Results for crystals of three elements: densities of states near the Fermi level

We calculated the densities of states near the Fermi level of 14 crystals of three elements with rSCAN, using VASP, and collected the results in this table. Before these calculations, all structures had been relaxed with PBE. No calculation is needed for the mean atomic mass, since the formula fixes it.

```
crystal	structure	mean atomic mass (u)	DOS within 0.2 eV of the Fermi level (states/eV per atom)
WSi2C3	Imm2	46.0	0.410
Ni4Si3Ge	Pm	49.0	0.284
ScAlAs2	R-3m	55.4	0.118
TiBiO3	R3m	61.0	0.672
TiTaB2	R-3m	62.6	0.342
NbPbO3	cubic perovskite	69.6	0.383
TaNbC2	C2/m	74.5	0.342
TaMoB2	R-3m	74.6	0.318
V6BiSb	P-6m2	79.5	0.789
Ga2SbAs	R3m	84.0	0.017
TaWC2	R-3m	97.2	0.377
ScPdIr	Imma	114.5	0.863
Ge2Pb5C3	R3m	121.7	0.238
HgPbTe2	R-3m	165.7	0.310
```

At 0.863 states/eV per atom, the density of states near the Fermi level of ScPdIr is the highest density of states near the Fermi level here. The lowest density of states near the Fermi level is that of Ga2SbAs, at 0.017 states/eV per atom. For this set, the mean atomic mass and the density of states near the Fermi level look largely unrelated.